The table below gives the mean nearest-neighbour distance and elastic constant C44 of 8 crystals with the rock-salt structure, all calculated with PBEsol in CP2K 2026.2.

```
crystal	mean nearest-neighbour distance (Å)	C44 (GPa)
ScN	2.2352	170.2
YN	2.4379	125.3
ZnO	2.1432	80.9
TiAs	2.5750	40.1
CoS	2.3041	24.3
LaSb	3.2466	18.0
InAs	2.8468	16.6
LaBi	3.3015	16.1
```

The elastic constant C44 is highest for ScN, at 170.2 GPa, and lowest for LaBi, at 16.1 GPa. There is a general tendency for the mean nearest-neighbour distance to be smaller where the elastic constant C44 is higher. ScN goes against this: its elastic constant C44 is higher than that of ZnO (170.2 GPa against 80.9 GPa), yet its mean nearest-neighbour distance is larger (2.2352 Å against 2.1432 Å).